For 15 films that contain arsenic, the ionisation energy, band gap and electron affinity were obtained from HSE06 calculations in VASP 6.6.1 and are collected in the following table. The crystal structures had been relaxed beforehand with PBE.

<table>
<tr><th>crystal</th><th>crystal structure</th><th>film</th><th>ionisation energy (eV)</th><th>band gap (eV)</th><th>electron affinity (eV)</th></tr>
<tr><td>Al3As2P(11-20)</td><td>P3m1</td><td>4.0 Å</td><td>6.2</td><td>2.786</td><td>3.460</td></tr>
<tr><td>LiCdAs(110)</td><td>half-Heusler</td><td>8.9 Å</td><td>4.6</td><td>1.185</td><td>3.413</td></tr>
<tr><td>Ga3SbAs2(11-20)</td><td>P3m1</td><td>8.4 Å</td><td>5.2</td><td>1.489</td><td>3.723</td></tr>
<tr><td>AlGa2Sb2As(010)</td><td>Imm2</td><td>4.3 Å</td><td>5.4</td><td>1.759</td><td>3.599</td></tr>
<tr><td>AlAs(110)</td><td>zinc blende</td><td>12.2 Å</td><td>5.8</td><td>1.719</td><td>4.085</td></tr>
<tr><td>Al2GaAs2P(010)</td><td>Imm2</td><td>12.0 Å</td><td>5.7</td><td>1.779</td><td>3.953</td></tr>
<tr><td>AlGa2As3(11-20)</td><td>P3m1</td><td>8.1 Å</td><td>5.5</td><td>1.763</td><td>3.787</td></tr>
<tr><td>InAs(110)</td><td>zinc blende</td><td>17.5 Å</td><td>5.2</td><td>0.893</td><td>4.309</td></tr>
<tr><td>In2SbAs(11-20)</td><td>R3m</td><td>9.1 Å</td><td>5.1</td><td>1.216</td><td>3.873</td></tr>
<tr><td>Al2InAs2P(100)</td><td>Imm2</td><td>8.2 Å</td><td>5.8</td><td>1.929</td><td>3.831</td></tr>
<tr><td>GaInAsP(11-20)</td><td>R3m</td><td>8.3 Å</td><td>5.5</td><td>1.864</td><td>3.623</td></tr>
<tr><td>Li2Zn2AsP(11-20)</td><td>R3m</td><td>6.2 Å</td><td>4.6</td><td>1.365</td><td>3.273</td></tr>
<tr><td>Al3GaAs3P(11-20)</td><td>R3m</td><td>10.0 Å</td><td>5.8</td><td>1.520</td><td>4.264</td></tr>
<tr><td>AlIn4As2P3(11-20)</td><td>R3m</td><td>4.2 Å</td><td>5.8</td><td>2.469</td><td>3.348</td></tr>
<tr><td>Al2InSb2As(11-20)</td><td>P3m1</td><td>8.7 Å</td><td>5.3</td><td>1.467</td><td>3.813</td></tr>
</table>

Among the crystals considered, Al3As2P(11-20) has the largest band gap, at 2.786 eV, while the smallest band gap, 0.893 eV, is obtained for InAs(110). A tendency for the band gap to be larger in crystals whose ionisation energy is higher can be seen in the table. A deviation is observed for AlAs(110) compared with GaInAsP(11-20). Its ionisation energy is higher (5.8 eV against 5.5 eV), but its band gap (1.719 eV) is smaller than that of GaInAsP(11-20) (1.864 eV). Another deviation is observed for InAs(110), whose ionisation energy is higher than that of Li2Zn2AsP(11-20) (5.2 eV versus 4.6 eV). Nevertheless, the band gap obtained for InAs(110), 0.893 eV, is smaller than the 1.365 eV found for Li2Zn2AsP(11-20). When the crystals are grouped, the 9 that contain aluminium show a mean band gap of 1.910 eV, while the remainder show 1.335 eV.